The lattice parameter a and Young's modulus below were calculated for 8 crystals of space group P-43m with PBE+D3, using CP2K.

```
crystal   a (Å)  Young's modulus (GPa)
Cd4Se3S    6.07                  38.77
Ga4SbP3    5.66                 108.76
B4SbAs3    4.92                 256.51
Cd4SeS3    5.94                  41.87
Ga4Sb3P    6.02                  83.81
Cd3HgTe4   6.56                  33.36
CuAg3I4    6.43                  13.89
Al4SbAs3   5.83                  95.26
```

- The Young's modulus is highest for B4SbAs3, at 256.51 GPa, and lowest for CuAg3I4, at 13.89 GPa.
- A higher Young's modulus tends to go with a smaller lattice parameter a.
- Compare Ga4Sb3P with Cd4SeS3. With 83.81 GPa, Ga4Sb3P has the higher Young's modulus (against 41.87 GPa), yet its lattice parameter a of 6.02 Å is larger than the 5.94 Å of Cd4SeS3.
- For the 4 crystals that contain antimony, the mean Young's modulus comes to 136.09 GPa. The remaining crystals give 31.97 GPa.